Data set: point defects in crystals that contain zinc and their density of states near the Fermi level and maximum shift of a host atom

The density of states near the Fermi level and maximum shift of a host atom of 18 point defects in crystals that contain zinc are given below. These values come from calculations with r2SCAN in the unnamed plane-wave code.

| crystal | crystal structure | defect | DOS within 0.4 eV of the Fermi level (states/eV per atom) | max. shift of a host atom (Å) |
|---|---|---|---|---|
| Th3LaZn2 | Fmm2 | La vacancy, cell of 23 atoms | 1.15 | 0.3 |
| La4Mg3Zn | Im-3m | Mg vacancy, cell of 31 atoms | 1.01 | 0.1 |
| Zr6ZnSb2 | P-62m | Zr vacancy (11-fold site), cell of 26 atoms | 0.82 | 0.2 |
| HfZn2 | cubic Laves | B interstitial, cell of 25 atoms | 0.71 | 0.5 |
| ThZn4 | I4/mmm | Zn vacancy (5-fold site), −1.5% biaxial strain in the (001) plane, cell of 24 atoms | 0.59 | 0.2 |
| ZnCuO2 | P3m1 | O vacancy (site 1 of 6), cell of 47 atoms | 0.57 | 0.5 |
| ZnCuS2 | P-4m2 | S vacancy, cell of 31 atoms | 0.50 | 0.5 |
| Hf3ZnN | Cmcm | Zn interstitial, cell of 31 atoms | 0.50 | 0.6 |
| CaZnNiP2 | I-4m2 | P vacancy, cell of 24 atoms | 0.43 | 0.7 |
| ScZnSi | P-6m2 | Zn interstitial, cell of 37 atoms | 0.40 | 0.7 |
| La2MgZn3Al4 | P-4m2 | Al vacancy (site 3 of 3), cell of 29 atoms | 0.40 | 0.5 |
| ZnNiCu2 | P4/mmm | Zn-on-Ni antisite, cell of 32 atoms | 0.31 | 0.1 |
| HfZn2Ge | P4/mmm | C interstitial, cell of 33 atoms | 0.30 | 0.1 |
| Zn3Al2Pt3 | Pm | Zn vacancy (next to 3 Al, 6 Pt and 4 Zn), cell of 31 atoms | 0.29 | 0.1 |
| Mg2ZnAg | Heusler | Mg-on-Ag antisite, cell of 32 atoms | 0.27 | 0.1 |
| Sr3Zn4Sb4 | Immm | Sb vacancy (6-fold site), cell of 32 atoms | 0.21 | 2.1 |
| ZnSnSbAs | R3m | As-on-Sn antisite, cell of 28 atoms | 0.11 | 0.1 |
| Ba3Zn2Au2P4 | P-3m1 | Au vacancy, cell of 32 atoms | 0.10 | 0.2 |

Now we compare the maximum shift of a host atom with the density of states near the Fermi level. In this table, no clear relation between them can be seen.